## Summary of outward shift of the neighbours, defect formation energy and maximum shift of a host atom for point defects in crystals that contain zinc

Below are the outward shift of the neighbours, defect formation energy and maximum shift of a host atom of 20 point defects in crystals that contain zinc. All values were calculated with PBEsol in the unnamed code.

| crystal | crystal structure | defect | mean outward shift of neighbours (Å) | defect formation energy (eV) | max. shift of a host atom (Å) |
|---|---|---|---|---|---|
| ZnWO4 | P2/c | O vacancy (2-fold site), cell of 23 atoms | 0.18 | 5.8 | 0.179 |
| Zn3CdAs8 | C222 | As vacancy (next to 2 As, 1 Cd and 1 Zn), cell of 23 atoms | -0.11 | 1.4 | 0.714 |
| ZnCu7 | P2/m | Cu vacancy (site 3 of 5), cell of 31 atoms | -0.02 | 1.3 | 0.039 |
| MgZnO2 | C2/m | Mg vacancy, cell of 47 atoms | 0.15 | 7.2 | 0.192 |
| MgZnCd2TeS3 | Pm | S vacancy (next to 1 Cd, 2 Mg and 1 Zn), cell of 31 atoms | -0.31 | 3.3 | 0.657 |
| Zn2SeS | P3m1 | S vacancy, cell of 35 atoms | -0.25 | 3.8 | 0.774 |
| Mg2Zn2SiGeS8 | C2/m | S vacancy (next to 1 Mg, 1 Si and 2 Zn), cell of 27 atoms | 0.66 | 1.2 | 1.745 |
| ZnCd2Hg3Te3S3 | Cm | Te-on-Hg antisite (site 1 of 2), cell of 36 atoms | 0.10 | 1.7 | 0.309 |
| Mg5ZnO6 | Amm2 | O vacancy (site 5 of 6), cell of 47 atoms | -0.02 | 5.6 | 0.293 |
| Zn3Al2Pt3 | Pm | Pt-on-Al antisite (13-fold site), cell of 32 atoms | 0.02 | 0.8 | 0.281 |
| ZnCdTeSe | Cm | Zn-on-Cd antisite (site 2 of 3), cell of 24 atoms | -0.13 | 0.0 | 0.167 |
| MgZn7O8 | P3m1 | O vacancy (site 7 of 8), cell of 47 atoms | -0.23 | 3.8 | 0.320 |
| ZnO | rock salt | Zn vacancy, cell of 53 atoms | 0.13 | 1.1 | 0.132 |
| ZnCdTe2 | P-4m2 | Zn-on-Te antisite, cell of 32 atoms | -0.18 | 3.0 | 0.795 |
| Zn2Ni2SbAs | P4mm | Sb vacancy, cell of 23 atoms | 0.04 | 1.7 | 0.096 |
| ZnS | zinc blende | Zn vacancy, cell of 31 atoms | -0.08 | 4.1 | 0.076 |
| ZnCd3S4 | P-43m | Zn vacancy, cell of 31 atoms | -0.04 | 4.3 | 0.064 |
| ZrZn3Ni2 | P6/mmm | Ni-on-Zn antisite, cell of 36 atoms | -0.03 | 0.2 | 0.060 |
| MgZnCdO3 | P3m1 | Mg vacancy (site 1 of 2), cell of 35 atoms | 0.34 | 8.1 | 0.348 |
| Sr3Zn4Sb4 | Immm | Sb-on-Zn antisite, cell of 33 atoms | 0.17 | 0.0 | 0.980 |

Averaged over the 6 crystals that contain oxygen, the defect formation energy was 5.3 eV, compared with 1.9 eV for the others. Across the table, the defect formation energy gave no clear indication of the outward shift of the neighbours.

The defects were neutral, and their energies were for atoms exchanged with the pure elements.